Calculated formation energy, minimum optical phonon frequency and maximum zone-centre phonon frequency without LO shift of 10 crystals of two elements (r2SCAN, VASP).

```
crystal     structure  formation energy (eV/atom)  min. optical phonon at Γ (cm⁻¹)  max. phonon at Γ, no LO shift (cm⁻¹)
VH2          fluorite                     -0.2357                          1153.08                               1392.62
TaC          P6_3/mmc                     -0.5832                           173.39                                708.23
GeO2           rutile                     -1.8644                           166.35                                852.64
Si9Sn             I-4                      0.0448                           131.29                                504.44
Pt2P     antifluorite                     -0.2396                           116.10                                232.36
Si3C             P3m1                      0.2811                           103.94                                747.20
AlIr3      Cu3Au type                     -0.3748                            98.04                                259.68
AlAu2          I4/mmm                     -0.3155                            86.33                                194.47
GaIr3      Cu3Au type                     -0.0571                            80.91                                192.49
PtSb        NiAs type                     -0.4407                            50.42                                178.56
```

Across the table, minimum optical phonon frequency and formation energy vary without a clear relation.